Calculated volume per atom and density for crystals of space group P-4m2

Values of volume per atom and density for 11 crystals of space group P-4m2 follow. They were calculated with RPBE in SIESTA. The formula alone gives the mean atomic mass. It is not a calculated result.

```
crystal,volume per atom (Å³),mean atomic mass (u),density (g/cm³)
Hg2TeSe,33.823,151.9,7.46
GaAlSb2,31.312,85.1,4.51
Cd2SeS,28.489,84.0,4.89
SiGe2Sn,26.984,73.0,4.49
CdZnS2,24.191,60.5,4.15
HfNbO4,11.368,55.9,8.16
AlSbP2,26.196,52.7,3.34
HfVO4,10.818,48.9,7.51
MoSiC2,12.130,37.0,5.07
Ti3VO8,11.769,26.9,3.79
B2PN,8.921,16.7,3.10
```

A higher mean atomic mass tends to go with a larger volume per atom, with some exceptions. The trend does not hold for HfNbO4 and MoSiC2. HfNbO4 has the higher mean atomic mass, 55.9 u against 37.0 u, but its volume per atom is smaller, 11.368 Å³ against 12.130 Å³. The tendency fails for HfVO4 and Ti3VO8 too: although the mean atomic mass of HfVO4 (48.9 u) is higher than that of Ti3VO8 (26.9 u), its volume per atom (10.818 Å³) is smaller than that of Ti3VO8 (11.769 Å³).